Using VASP, PBEsol calculations were carried out for 15 point defects in crystals that contain tellurium. The table holds their calculated maximum shift of a host atom, defect formation energy, outward shift of the neighbours and density of states near the Fermi level.

| crystal | crystal structure | defect | max. shift of a host atom (Å) | defect formation energy (eV) | mean outward shift of neighbours (Å) | DOS within 0.4 eV of the Fermi level (states/eV per atom) |
|---|---|---|---|---|---|---|
| Mn3Te2Se | P-3m1 | Te-on-Se antisite, cell of 24 atoms | 0.1 | 0.7 | 0.134 | 0.746 |
| Pd2TeSe3 | Pc | Se-on-Pd antisite (next to 4 Se and 2 Te), cell of 24 atoms | 0.5 | 2.1 | 0.144 | 0.540 |
| ZrTi3P2Te4 | – | Ti vacancy (site 3 of 3), sheet, cell of 19 atoms | 0.6 | 3.8 | 0.069 | 0.535 |
| TaTeF2 | P4/mmm | Ta vacancy, cell of 31 atoms | 0.5 | -0.8 | 0.132 | 0.459 |
| PdTe2 | CdI2 type | Te-on-Pd antisite, cell of 27 atoms | 0.2 | 2.3 | 0.230 | 0.452 |
| GeSb2Te4 | R-3m | Ge-on-Sb antisite, cell of 28 atoms | 0.2 | 0.0 | -0.107 | 0.437 |
| In2TeSe | R-3m | Se-on-In antisite, cell of 28 atoms | 0.1 | 0.9 | 0.056 | 0.436 |
| GaIn2Te2Se | P3m1 | Te-on-Ga antisite, cell of 24 atoms | 0.1 | 0.8 | 0.103 | 0.436 |
| GaIn2Te3 | P-3m1 | Te-on-In antisite, cell of 24 atoms | 0.1 | 0.9 | 0.069 | 0.433 |
| ZrTe | WC type | Zr vacancy, cell of 35 atoms | 0.1 | 0.3 | -0.043 | 0.428 |
| TaReTe2S2 | Imm2 | S-on-Re antisite, cell of 24 atoms | 0.3 | 2.1 | -0.142 | 0.397 |
| PtTeSe | P2_1/m | Se vacancy, cell of 23 atoms | 0.1 | 1.8 | 0.045 | 0.382 |
| Mg3Cu2As2Te | P4/mmm | Mg vacancy (6-fold site), cell of 31 atoms | 0.1 | 1.1 | 0.006 | 0.375 |
| AlCuTe2 | R-3m | Al-on-Te antisite, cell of 28 atoms | 0.1 | 1.4 | 0.056 | 0.330 |
| BiSb3Te6 | Cm | Bi-on-Sb antisite (site 3 of 3), cell of 30 atoms | 0.1 | -0.2 | 0.051 | 0.176 |

Crystals with a larger outward shift of the neighbours mostly had a higher density of states near the Fermi level as well. The Al-on-Te antisite in AlCuTe2 and the Ge-on-Sb antisite in GeSb2Te4 went against this tendency. The Al-on-Te antisite in AlCuTe2 had the larger outward shift of the neighbours (0.056 Å against -0.107 Å), yet its density of states near the Fermi level (0.330 states/eV per atom) was lower than that of the Ge-on-Sb antisite in GeSb2Te4 (0.437 states/eV per atom).

The comparison of the Bi-on-Sb antisite in BiSb3Te6 with the S-on-Re antisite in TaReTe2S2 also went against the tendency: with the larger outward shift of the neighbours of the two (0.051 Å against -0.142 Å), the Bi-on-Sb antisite in BiSb3Te6 still had the lower density of states near the Fermi level (0.176 states/eV per atom against 0.397 states/eV per atom). For the 5 entries that contain selenium, the mean density of states near the Fermi level came to 0.508 states/eV per atom. For the others it came to 0.402 states/eV per atom. The defect energies assumed neutral defects and exchange of atoms with the pure elements.